# Calculated density, transverse speed of sound and volume per atom for crystals that contain iron

Below you'll find 17 crystals that contain iron with their density, transverse speed of sound and volume per atom. These are calculated values. The method was EAM, run in LAMMPS.

```
crystal,density (g/cm³),transverse speed of sound (km/s),volume per atom (Å³)
Fe5Ni4AgPt2 (Pmm2),11.469,1.59,12.210
AlFeNi6 (P4/mmm),7.863,2.80,11.482
Fe2Co3Pt3 (P-4m2),14.669,1.92,12.364
Fe2Ni8PdPt (Pm),10.594,2.43,11.531
FeCoNi2 (P-3m1),8.680,2.72,11.103
FeCoPt2 (Pmmm),16.318,1.94,12.846
Fe7NiPt8 (Cmmm),16.286,1.87,12.811
FePt3 (Cu3Au type),19.120,2.03,13.920
FeCo4 (C2/m),8.641,2.46,11.206
Fe6Co5Pt (Pmmm),9.999,2.72,11.415
Fe2Co5Cu3 (P3m1),8.681,2.46,11.420
Fe3Ni7PdPt (Pmmm),10.445,2.26,11.657
Fe3Co4Ni5 (P4/mmm),8.633,2.67,11.167
Fe6Co5Ni (Cmmm),8.358,2.76,11.397
Fe2Ni4CuPt (P2/m),10.978,2.36,11.441
FeCoPt (Imm2),14.166,1.82,12.107
FeNiPdPt (P4/mmm),13.250,2.06,13.035
```

Transverse speed of sound and density mostly move in opposite directions. Where the transverse speed of sound is higher, the density is usually lower. FePt3 is one case that doesn't fit. Its transverse speed of sound of 2.03 km/s is higher than the 1.59 km/s of Fe5Ni4AgPt2. Its density of 19.120 g/cm³ is higher than the 11.469 g/cm³ of Fe5Ni4AgPt2.

The mean transverse speed of sound is 2.09 km/s for the 11 crystals that contain platinum. It is 2.65 km/s for all others. The highest transverse speed of sound belongs to AlFeNi6, with 2.80 km/s. The lowest belongs to Fe5Ni4AgPt2, with 1.59 km/s.